The rows hold 16 crystals of three elements. Their volume per atom and density are calculated values, obtained with CHGNet 0.3.0 in the chgnet package. The mean atomic masses need no calculation. The formulas fix them.

```
crystal   structure  volume per atom (Å³)  density (g/cm³)  mean atomic mass (u)
W4MoN5         Amm2                  10.4             14.4                    90
LaRu3C2      P6/mmm                  13.2              9.8                    78
Hf2TiO6       P-3m1                  10.4              8.9                    56
WSiC2        P6_3mc                  11.5              8.5                    59
NbMoC2         Pmm2                  11.1              8.0                    53
W2SnO8         Cmmm                  12.2              7.6                    56
Ta2CoO6        C2/m                  12.6              7.5                    57
Ba2ZrO4      I4/mmm                  17.6              5.8                    61
ZrGeO4       I4_1/a                  10.9              5.8                    38
AlCuO2         R-3m                   9.5              5.4                    31
NbPS           Immm                  16.5              5.2                    52
Cd2As2O7       C2/m                  14.5              5.1                    44
GaMo4S8       F-43m                  18.2              5.0                    55
Ge6SeS5        C2/m                  20.9              4.5                    56
Ti3VSi8        C222                  13.8              4.2                    35
SiC2N4        Pn-3m                  21.5              1.2                    15
```

Where the density is higher, the volume per atom is mostly smaller. Compare LaRu3C2 with AlCuO2. The density is 9.8 g/cm³ for LaRu3C2 and 5.4 g/cm³ for AlCuO2. The volume per atom is 13.2 Å³ and 9.5 Å³. So LaRu3C2 has the higher density and yet the larger volume per atom. Larger volume per atom, yet higher density: this holds for LaRu3C2 compared with AlCuO2 because its atoms are heavier, 78 u against 31 u. Density is mass per atom over volume per atom.